Below are 9 point defects in crystals that contain barium with their gap between filled and empty levels and defect formation energy. All values come from PBEsol calculations run in CP2K.

\begin{tabular}{lrrrr}
\hline
crystal & crystal structure & defect & gap between filled and empty levels (eV) & defect formation energy (eV) \\
\hline
BaSb2O6 & P-31m & Sb vacancy, cell of 26 atoms & 0.430 & 12.19 \\
BaInBO3F2 & P-62c & B vacancy, cell of 47 atoms & 0.030 & 10.45 \\
Ba3Sr2Ta2Nb2O15 & P3m1 & O vacancy (site 2 of 5), cell of 23 atoms & 0.046 & 6.47 \\
Ba2SrHfTi2O9 & P3m1 & Sr interstitial, cell of 31 atoms & 0.000 & 5.21 \\
BaSi2 & P4\_332 & K interstitial, cell of 25 atoms & 0.000 & 4.43 \\
BaTaSbO6 & P312 & O vacancy, cell of 26 atoms & 2.302 & 2.73 \\
BaSrMgTeO6 & F-43m & Mg interstitial, cell of 41 atoms & 1.114 & 2.53 \\
Ba3ZrSn2O9 & P4/mmm & Li interstitial, cell of 31 atoms & 0.000 & 0.67 \\
BaSrO2 & C2/m & Sr-on-Ba antisite, −3.6\% biaxial strain in the (11-20) plane, cell of 36 atoms & 2.182 & -0.66 \\
\hline
\end{tabular}

The defect formation energy is highest for the Sb vacancy in BaSb2O6 and lowest for the Sr-on-Ba antisite in BaSrO2, with values of 12.19 eV and -0.66 eV. Knowing the defect formation energy of a crystal in this table says little about its gap between filled and empty levels.

The defects are neutral, and their energies are for atoms exchanged with the pure elements.